# Computed effective electron mass and estimated Vickers hardness for crystals that contain silicon

For 8 crystals that contain silicon, the table gives the effective electron mass and estimated Vickers hardness obtained from PBE calculations in CP2K.

```
crystal,electron mass (mₑ),estimated Vickers hardness (GPa)
SiSn3C4 (P-43m),1.1,15.5
SiSnC2 (P3m1),0.3,17.8
SiC (zinc blende),0.3,28.9
SiGe (P3m1),0.3,8.4
SiGe (zinc blende),0.3,8.5
Si5Ge (P3m1),0.3,9.3
Si4Ge5Sn (Cm),0.2,7.5
Si5Ge6Sn (C2),0.1,7.6
```

The highest estimated Vickers hardness in the table belongs to SiC (28.9 GPa), the lowest to Si4Ge5Sn (7.5 GPa). Where the estimated Vickers hardness is higher, the effective electron mass is usually larger too. An exception is SiC against SiSn3C4: SiC has the higher estimated Vickers hardness of the two (28.9 GPa against 15.5 GPa), yet its effective electron mass of 0.3 mₑ is smaller than that of SiSn3C4 (1.1 mₑ). Averaged over the 3 crystals that contain carbon, the estimated Vickers hardness comes to 20.7 GPa. For the others the mean is 8.3 GPa.